Using SIESTA with AM05, density and lattice parameter a were calculated for 10 crystals of space group Pa-3. The table gives the results. Mean atomic mass follows from the chemical formula alone and is given for comparison.

| crystal | mean atomic mass (u) | density (g/cm³) | a (Å) |
|---|---|---|---|
| RuS2 | 55.06 | 6.27 | 5.5925 |
| RuTe2 | 118.76 | 8.98 | 6.4118 |
| MnS2 | 39.69 | 4.90 | 5.4449 |
| AlSb | 74.37 | 4.60 | 7.5431 |
| NbAs2 | 80.92 | 6.42 | 6.3096 |
| ZnO2 | 32.46 | 5.57 | 4.8786 |
| AlAs | 50.95 | 3.97 | 6.9846 |
| NiS2 | 40.94 | 4.83 | 5.5273 |
| RuSe2 | 86.34 | 8.13 | 5.9585 |
| FeS2 | 39.99 | 5.26 | 5.3324 |

In general, mean atomic mass and lattice parameter a go up together here, with a few departures. RuSe2 and AlAs go against this: RuSe2 has the higher mean atomic mass (86.34 u against 50.95 u), yet its lattice parameter a is smaller, 5.9585 Å against 6.9846 Å. Likewise for RuTe2 against AlSb: the mean atomic mass of RuTe2 is higher, 118.76 u against 74.37 u, yet its lattice parameter a is smaller, 6.4118 Å against 7.5431 Å. The lattice parameter a climbs steadily down the group in RuS2 5.5925 Å, RuSe2 5.9585 Å, RuTe2 6.4118 Å. Between ZnO2 (4.8786 Å) and AlSb (7.5431 Å) lies the whole spread of lattice parameter a in this table.